Computed gap between filled and empty levels, maximum shift of a host atom and outward shift of the neighbours of point defects in crystals that contain tungsten

We calculated the gap between filled and empty levels, maximum shift of a host atom and outward shift of the neighbours of 16 point defects in crystals that contain tungsten with GFN1-xTB in tblite, and the table collects the results.

| crystal | crystal structure | defect | gap between filled and empty levels (eV) | max. shift of a host atom (Å) | mean outward shift of neighbours (Å) |
|---|---|---|---|---|---|
| WMoSeS3 | P3m1 | Mo vacancy (next to 3 S and 3 Se), cell of 35 atoms | 0.000 | 0.21 | -0.1 |
| WMoSe2S2 | P-6m2 | Se vacancy, cell of 23 atoms | 0.455 | 0.20 | -0.1 |
| W3MoSe4S4 | Pm | Se vacancy (site 1 of 4), cell of 23 atoms | 0.433 | 0.19 | -0.1 |
| W4Se7S | P3m1 | Se vacancy (site 4 of 7), cell of 35 atoms | 0.554 | 0.18 | -0.1 |
| W4SeS7 | – | S vacancy (site 3 of 3), sheet, cell of 35 atoms | 1.396 | 0.16 | -0.1 |
| WMoSe4 | P-6m2 | Se vacancy (next to 3 W), +0.75% biaxial strain in the (0001) plane, cell of 23 atoms | 0.233 | 0.11 | -0.1 |
| WMoSe3S | P3m1 | Se vacancy (site 2 of 3), cell of 23 atoms | 0.168 | 0.10 | -0.1 |
| WS2 | – | S-on-W antisite, sheet, cell of 36 atoms | 0.599 | 0.10 | 0.0 |
| W2Se3S | P3m1 | S vacancy, cell of 23 atoms | 0.137 | 0.07 | -0.1 |
| W2Mo2Se5S3 | P3m1 | W-on-Mo antisite (next to 3 S and 3 Se), cell of 36 atoms | 0.743 | 0.04 | 0.0 |
| W2SeS3 | – | Se-on-S antisite (site 3 of 3), sheet, cell of 36 atoms | 2.151 | 0.03 | 0.0 |
| W3MoS8 | Pmm2 | Mo-on-W antisite (site 1 of 3), cell of 24 atoms | 1.237 | 0.03 | 0.0 |
| W2Mo2SeS7 | Pm | Se-on-S antisite (site 6 of 7), cell of 24 atoms | 1.406 | 0.03 | 0.0 |
| W3Se2S4 | P3m1 | Se-on-S antisite (site 4 of 4), cell of 36 atoms | 1.329 | 0.02 | 0.0 |
| W3MoSe2S6 | P3m1 | Mo-on-W antisite (site 1 of 3), cell of 36 atoms | 0.787 | 0.02 | 0.0 |
| WSeS | P-6m2 | Se-on-S antisite, cell of 24 atoms | 1.408 | 0.02 | 0.0 |

Crystals with a larger outward shift of the neighbours mostly have a larger gap between filled and empty levels as well. For the S-on-W antisite in WS2 and the S vacancy in W4SeS7, the outward shift of the neighbours is 0.0 Å and -0.1 Å, and the gap between filled and empty levels is 0.599 eV and 1.396 eV. Here the crystal with the larger outward shift of the neighbours has the smaller gap between filled and empty levels, against the tendency. Of all entries, the Se-on-S antisite in W2SeS3 has the largest gap between filled and empty levels (2.151 eV) and the Mo vacancy in WMoSeS3 has the smallest (0.000 eV).